# Young's modulus, elastic constant C44 and effective electron mass of crystals that contain arsenic

Here you will find 8 crystals that contain arsenic, each with its Young's modulus, elastic constant C44 and effective electron mass. None of these values are measured. They come from r2SCAN calculations run in VASP.

| crystal | structure | Young's modulus (GPa) | C44 (GPa) | electron mass (mₑ) |
|---|---|---|---|---|
| Al4SbAsP2 | P-42m | 110.98 | 56.22 | 0.240 |
| Al3CuAs2Te2 | P-4m2 | 86.33 | 41.28 | 0.383 |
| AlIn4As5 | I-4m2 | 80.92 | 41.43 | 0.036 |
| In3As2P | I-4m2 | 79.01 | 40.86 | 0.027 |
| KMg4As2P | P4/mmm | 33.36 | 1.80 | 0.404 |
| Mg4AsBr3Cl2 | P-62m | 32.39 | 17.21 | 0.294 |
| Mg4AsCl5 | P-62m | 30.76 | 15.27 | 0.324 |
| Mg4AsBr5 | P-62m | 27.24 | 15.76 | 0.271 |

As a rule, the elastic constant C44 is higher where the Young's modulus is higher. This is a tendency, not a strict law. Compare KMg4As2P with Mg4AsBr5. Although KMg4As2P has the higher Young's modulus (33.36 GPa, against 27.24 GPa), its elastic constant C44 of 1.80 GPa is lower than the 15.76 GPa of Mg4AsBr5. Of the crystals listed, Al4SbAsP2 has the highest Young's modulus (110.98 GPa) and Mg4AsBr5 the lowest (27.24 GPa). Averaging the Young's modulus over the 4 crystals that contain magnesium gives 30.94 GPa. The same average over the other crystals gives 89.31 GPa.